### A table of films with (001) faces and their mean nearest-neighbour distance and surface energy

This table collects 10 films with (001) faces together with their mean nearest-neighbour distance and surface energy. The values come from calculations with PET-MAD-S 1.6, run in UPET 0.3.1.

```
crystal       crystal structure    film  mean nearest-neighbour distance (Å)  surface energy (J/m²)
Ti4VCN4(001)               Immm  14.9 Å                               2.0619                  3.017
Zr2N(001)                rutile   8.2 Å                               2.1626                  2.352
LiNiO2(001)            I4_1/amd   4.2 Å                               1.9241                  1.644
MgGeO3(001)                C2/c  10.3 Å                               1.7852                  1.397
VC(001)               rock salt  18.8 Å                               2.0310                  1.254
Ag(001)                     fcc  10.1 Å                               2.8783                  1.039
SnC(001)                   Pnnm   7.1 Å                               1.8289                  0.647
CdSe2O5(001)               C2/c   7.8 Å                               1.7569                  0.283
NaIO4(001)               I4_1/a   5.9 Å                               1.8890                  0.254
Cs2Te(001)                 Pnma   5.7 Å                               3.6479                  0.147
```

The mean nearest-neighbour distance does not follow the surface energy in any clear way for these crystals. Of all the crystals in the table, Cs2Te(001) has the largest mean nearest-neighbour distance, 3.6479 Å, and CdSe2O5(001) has the smallest, 1.7569 Å.